The following values of density of states near the Fermi level and mean nearest-neighbour distance were calculated for 11 crystals of three elements with PBE, using GPAW 26.7.0.

```
crystal   structure  DOS within 0.2 eV of the Fermi level (states/eV per atom)  mean nearest-neighbour distance (Å)
V2RuRe      Heusler                                                        1.0                               2.6181
TiCrC          P3m1                                                        0.8                               2.0240
TiNbB          P3m1                                                        0.8                               2.2304
Al2NiRu        P2_1                                                        0.5                               2.4637
Sc3AlN        Pm-3m                                                        0.5                               2.3886
BaSr3Pb4         Cm                                                        0.5                               3.3440
TaSiC2        P-6m2                                                        0.4                               2.0293
LiMg2Pd     Heusler                                                        0.4                               2.8101
TiIn3O6          R3                                                        0.3                               2.0777
CuAuSn       I4/mmm                                                        0.3                               2.7207
Ga2PN           R3m                                                        0.1                               2.1103
```

Of the crystals listed, BaSr3Pb4 has the largest mean nearest-neighbour distance (3.3440 Å) and TiCrC the smallest mean nearest-neighbour distance (2.0240 Å). No consistent relation between the density of states near the Fermi level and the mean nearest-neighbour distance is apparent here.